The table below lists the distance to the site's neighbours and change in volume per atom of 10 point defects in crystals that contain tellurium, as calculated with PBEsol in the unnamed code.

```
crystal,crystal structure,defect,mean distance to neighbours (Å),change in volume (%)
Bi2TeO2,I4/mmm,10% P,2.601,5.1
In4CuAg3Te8,P-4,"Zn-doped, cell of 32 atoms",2.641,-1.8
HgTe,zinc blende,"Mn-doped, cell of 32 atoms",2.674,-1.1
Cd3Hg3Te4Se2,P3m1,"In-doped, cell of 36 atoms",2.786,0.8
PbTe,rock salt,"W-doped, cell of 32 atoms",2.833,-2.0
AlCdBiTe,R3m,"Br-doped, cell of 28 atoms",2.898,1.0
GeSn4Te4Se,Cm,25% Li,2.915,-6.4
SnTe,rock salt,3.7% S,2.993,-0.5
Ge2BiSbTe5,Cm,"Cd-doped, cell of 36 atoms",3.010,-0.6
Pb4TeSe3,Cmmm,"Bi-doped, cell of 32 atoms",3.138,-0.3
```

The distance to the site's neighbours ranges from 2.601 Å for Bi2TeO2 with 10% P to 3.138 Å for Bi-doped Pb4TeSe3. No clear relation between the change in volume per atom and the distance to the site's neighbours is evident in this table.